# Crystals that contain strontium: computed minimum direct gap, width of the top valence band and volume per atom

This table holds 9 crystals that contain strontium. Its columns give the minimum direct gap, width of the top valence band and volume per atom. All values came from PBEsol calculations in the unnamed plane-wave code.

| crystal | minimum direct gap (eV) | top valence band width (eV) | volume per atom (Å³) |
|---|---|---|---|
| SrTiO3 (cubic perovskite) | 2.19 | 1.05 | 11.78 |
| SrHfO3 (I4/mcm) | 4.09 | 0.43 | 13.50 |
| SrZrO3 (Imma) | 3.67 | 0.38 | 13.70 |
| SrHfO3 (cubic perovskite) | 3.90 | 0.83 | 13.85 |
| SrZrO3 (cubic perovskite) | 3.57 | 0.92 | 14.09 |
| SrZrO3 (P4mm) | 3.64 | 0.84 | 14.17 |
| SrO (rock salt) | 3.26 | 1.15 | 16.80 |
| SrCl2 (fluorite) | 5.34 | 1.10 | 27.47 |
| SrTe (rock salt) | 2.33 | 1.58 | 36.05 |

A larger volume per atom generally went with a larger width of the top valence band. This was a tendency, not a strict rule. The tendency failed for SrHfO3 (cubic perovskite) and SrTiO3. SrHfO3 (cubic perovskite) had a larger volume per atom (13.85 Å³ against 11.78 Å³). But its width of the top valence band of 0.83 eV was smaller than the 1.05 eV of SrTiO3. Of all the crystals, SrTe reached the largest volume per atom: 36.05 Å³. SrTiO3 had the smallest volume per atom: 11.78 Å³.